Scope: 8 crystals of two elements. Quantities: mean nearest-neighbour distance and effective hole mass. Method: rev-vdW-DF2, run in VASP. The mean atomic mass is given for reference. It comes from the formula, not from the calculations.

| crystal | structure | mean nearest-neighbour distance (Å) | hole mass (mₑ) | mean atomic mass (u) |
|---|---|---|---|---|
| TeI2 | rutile | 3.01 | 0.5 | 127.13 |
| ZrI4 | P2/c | 2.79 | 0.6 | 119.76 |
| CrBr3 | R-3 | 2.50 | 2.8 | 72.93 |
| MgCl2 | CdI2 type | 2.51 | 1.2 | 31.74 |
| PbS | Cmcm | 2.71 | 0.2 | 119.63 |
| SeS2 | C2 | 2.15 | 0.5 | 47.70 |
| SnS | Cmce | 2.63 | 0.2 | 75.38 |
| GaSe | C2/m | 2.48 | 0.3 | 74.35 |

As a rule, the mean atomic mass is higher for the crystals whose mean nearest-neighbour distance is larger. The tendency does not hold for MgCl2 and GaSe. Although MgCl2 has the larger mean nearest-neighbour distance, 2.51 Å against 2.48 Å, its mean atomic mass of 31.74 u is lower than the 74.35 u of GaSe. The mean nearest-neighbour distance is largest for TeI2, at 3.01 Å, and smallest for SeS2, at 2.15 Å.